### Exercise: comparing volume per atom and density across crystals that contain bismuth

Here we look at 17 crystals that contain bismuth. Their volume per atom and density were calculated with PBEsol, using VASP, and are collected in the table. The mean atomic mass is not a result of the calculations. It follows directly from the chemical formula.

```
crystal                volume per atom (Å³)  density (g/cm³)  mean atomic mass (u)
MgZnBiI (P3m1)                       35.470            4.981                106.39
Bi7As (R3m)                          33.312            9.582                192.22
SrHfBi6 (P4/mmm)                     29.226           10.795                190.00
Ba2Mn2Bi2O (P6_3/mmc)                27.786            6.988                116.93
Zn3Bi2 (Pn-3m)                       26.915            7.577                122.82
BaCdBiF (P4/nmm)                     25.808            7.684                119.43
NaLiBi2Se4 (P4mm)                    25.472            6.224                 95.47
Y2PdPtBi2 (R3m)                      24.373           10.189                149.55
Mg2Ag2BiSb (P-4m2)                   23.411            7.035                 99.18
Bi2S3 (R-3m)                         23.253            7.343                102.83
Zr5Bi4 (P6_3/mcm)                    23.169           10.289                143.56
YGaRu3Bi (P-6m2)                     18.487           10.042                111.80
InCoNi2Bi (P3m1)                     17.079            9.725                100.02
GaBiN2 (P3m1)                        15.665            8.128                 76.68
Ba2RuBiO6 (Fm-3m)                    15.051            7.510                 68.07
ZnCu6Bi (P-6m2)                      13.655            9.966                 81.95
TiAlBi2O6 (R-3)                      11.438            8.548                 58.88
```

If we order the crystals by mean atomic mass, the volume per atom mostly increases along the list as well. Not every pair follows this. Although Y2PdPtBi2 has a higher mean atomic mass than MgZnBiI (149.55 u against 106.39 u), its volume per atom is smaller (24.373 Å³ against 35.470 Å³). The volume per atom ranges from 11.438 Å³ for TiAlBi2O6 up to 35.470 Å³ for MgZnBiI.

Calculations of this kind do not tell us whether all of these crystals can be made. Some of them exist only on paper.